## Computed band gap and formation energy of crystals of space group P2_1/c that contain phosphorus

The table covers 10 crystals of space group P2_1/c that contain phosphorus. Their band gap and formation energy were not measured but calculated, using PBEsol as implemented in GPAW. Unlike the other columns, the mean atomic mass came directly from the formula of each crystal. Since the band gaps were calculated with PBEsol, they are usually smaller than measured ones.

| crystal | band gap (eV) | mean atomic mass (u) | formation energy (eV/atom) |
|---|---|---|---|
| CuP2 | 0.72 | 41.8 | −0.155 |
| BiPO4 | 3.81 | 50.7 | −1.968 |
| LuPO4 | 5.67 | 45.0 | −2.967 |
| SiP2O7 | 5.29 | 20.2 | −2.270 |
| MgAs2P2 | 0.00 | 47.2 | −0.224 |
| Zn3P2O8 | 3.57 | 29.7 | −1.940 |
| AgP2 | 0.55 | 56.6 | −0.040 |
| MgP4 | 0.35 | 29.6 | −0.327 |
| Sn2P2O7 | 3.21 | 37.4 | −1.920 |
| IrP2 | 0.72 | 84.7 | −0.795 |

The band gap ranged from 0.00 eV for MgAs2P2 to 5.67 eV for LuPO4. Where the band gap was larger, the formation energy was mostly lower. Not every pair followed it. CuP2 had a larger band gap than MgP4 (0.72 eV against 0.35 eV), but a formation energy of −0.155 eV/atom, which was higher than the −0.327 eV/atom of MgP4. Of the crystals in the table, 5 contain oxygen. Their mean band gap was 4.31 eV, against 0.47 eV for the others.